Table of band gaps for crystals that contain chlorine

The table below lists the band gaps of 13 crystals that contain chlorine, as I calculated them with rSCAN in VASP 6.6.1. For the structures I relied on a prior relaxation with PBE. I did not calculate the mean atomic mass. It follows directly from the formula of each crystal.

| crystal | structure | mean atomic mass (u) | band gap (eV) |
|---|---|---|---|
| Cu3AsP2Cl2 | Fmm2 | 49.8 | 0.000 |
| BiSbN2Cl2 | Cmmm | 71.6 | 0.000 |
| Cd2AsCl | R-3m | 83.8 | 0.000 |
| Cd2BiCl | R-3m | 117.3 | 0.000 |
| CrCoCl2F2 | Cmmm | 36.6 | 0.000 |
| Y4SbClO4 | P2/m | 57.7 | 0.218 |
| PrClO | P4/nmm | 64.1 | 0.517 |
| DyBi2ClO4 | P4/mmm | 85.0 | 0.525 |
| GaAgSbCl | R3m | 83.7 | 0.731 |
| Cs2Sn2Br3Cl3 | P-4m2 | 84.9 | 1.017 |
| Y4AsClO4 | P2/m | 53.0 | 1.212 |
| CsInCl2 | Cmcm | 79.7 | 2.074 |
| Sr2NCl | R-3m | 56.2 | 2.228 |

Knowing the mean atomic mass of a crystal in this table tells little about its band gap. The band gap of Cd2AsCl is 0.000 eV and that of Cs2Sn2Br3Cl3 is 1.017 eV, although the mean atomic mass of the two hardly differs (83.8 u and 84.9 u).